Here we summarize HSE06 calculations in VASP 6.6.1 of the volume per atom and formation energy for 16 crystals that contain tin. Unlike the other columns, the mean atomic mass is taken from the formula rather than calculated.

| crystal | structure | mean atomic mass (u) | volume per atom (Å³) | formation energy (eV/atom) |
|---|---|---|---|---|
| SiSn | P-3m1 | 73 | 26.984 | 0.14 |
| Ga2CdSnAs4 | I-42m | 84 | 25.511 | -0.32 |
| ZnSnAs2 | I-42d | 83 | 25.459 | -0.27 |
| SiSn3O8 | P3m1 | 43 | 25.028 | -1.67 |
| Cu2HgSnSe4 | I-42m | 95 | 24.910 | -0.39 |
| SnO2 | P6_322 | 50 | 24.770 | -1.34 |
| Cd3SnO | Pm-3m | 94 | 20.401 | -0.12 |
| ZnBeGeSnP4 | Aem2 | 49 | 19.999 | -0.22 |
| SnSiO4 | P6_3 | 35 | 19.567 | -2.15 |
| SnSiO4 | P321 | 35 | 19.359 | -2.14 |
| BaSnPbO4 | Cmc2_1 | 75 | 16.213 | -1.86 |
| Ti2SnPbO6 | I4mm | 52 | 13.518 | -2.40 |
| CdSnO3 | R-3 | 56 | 13.074 | -1.49 |
| SiGeSn2O8 | I-4m2 | 39 | 10.949 | -1.88 |
| Mg4ZnSnO6 | P-3m1 | 31 | 10.348 | -2.17 |
| Mg2GeSnO6 | C2/m | 34 | 9.963 | -2.06 |

Of all the crystals listed, SiSn has the largest volume per atom (26.984 Å³) and Mg2GeSnO6 the smallest (9.963 Å³). Crystals with a higher formation energy mostly have a larger volume per atom as well, though the trend is not strict. The trend does not hold for ZnBeGeSnP4 and SiSn3O8. With -0.22 eV/atom against -1.67 eV/atom, ZnBeGeSnP4 has the higher formation energy, and still its volume per atom, at 19.999 Å³, is smaller than that of SiSn3O8, at 25.028 Å³. With almost equal formation energy (-2.14 eV/atom for SnSiO4 (P321), -2.17 eV/atom for Mg4ZnSnO6), these two still differ clearly in volume per atom: 19.359 Å³ against 10.348 Å³. Taking only the 11 crystals that contain oxygen, the mean volume per atom is 16.654 Å³. The remaining crystals average 24.573 Å³.